Crystals of four elements: mean nearest-neighbour distance and density

What follows are calculated mean nearest-neighbour distance and density for 11 crystals of four elements. I did the calculations in VASP at the PBEsol level.

| crystal | mean nearest-neighbour distance (Å) | density (g/cm³) |
|---|---|---|
| Cs2InCuCl6 (P-3m1) | 2.7431 | 3.955 |
| Na4TlBrF4 (R-3m) | 2.4782 | 4.563 |
| ZrTi2TaSi4 (Pmmm) | 2.5937 | 6.485 |
| Be2HgSeS2 (Imm2) | 2.1909 | 5.553 |
| CuAg2AsSe4 (Fmm2) | 2.4410 | 5.856 |
| Ti2Nb2C3N (I4/mmm) | 2.1651 | 6.650 |
| Mn2GaInNi4 (R-3m) | 2.4475 | 8.825 |
| Li2La2GaSi2 (Cmc2_1) | 2.7248 | 4.710 |
| K2Na3CuSb2 (R3m) | 2.9787 | 3.226 |
| AlGaCu2Te4 (Pc) | 2.5685 | 5.673 |
| Ta2NbCr3C6 (Pmmm) | 2.1409 | 9.458 |

I get the largest mean nearest-neighbour distance for K2Na3CuSb2 (2.9787 Å) and the smallest mean nearest-neighbour distance for Ta2NbCr3C6 (2.1409 Å). As far as I can see, density tends to drop as mean nearest-neighbour distance rises in this set. Compare ZrTi2TaSi4 with Be2HgSeS2. The mean nearest-neighbour distance of ZrTi2TaSi4 is 2.5937 Å, that of Be2HgSeS2 2.1909 Å, but the density of ZrTi2TaSi4, 6.485 g/cm³, is higher than that of Be2HgSeS2, 5.553 g/cm³.